For 7 single layers we calculated the electron affinity and effective electron mass with PBE, using SIESTA, and collected the results in the table below.

| crystal | electron affinity (eV) | electron mass (mₑ) |
|---|---|---|
| GeF4 | 6.5 | 0.762 |
| Zr3TiS8 | 5.6 | 0.485 |
| BiSbS3 | 5.4 | 0.156 |
| BiSBr | 4.9 | 0.158 |
| PbCl2 | 4.2 | 0.460 |
| SiF4 | 4.0 | 0.756 |
| SrBi2O4 | 1.9 | 0.648 |

Of the crystals listed, GeF4 has the largest electron affinity (6.5 eV) and SrBi2O4 the smallest (1.9 eV). We see no clear connection between the effective electron mass and the electron affinity of these crystals. With effective electron masses of 0.762 mₑ and 0.756 mₑ, GeF4 and SiF4 are nearly alike in this respect. Their electron affinities, however, are 6.5 eV and 4.0 eV.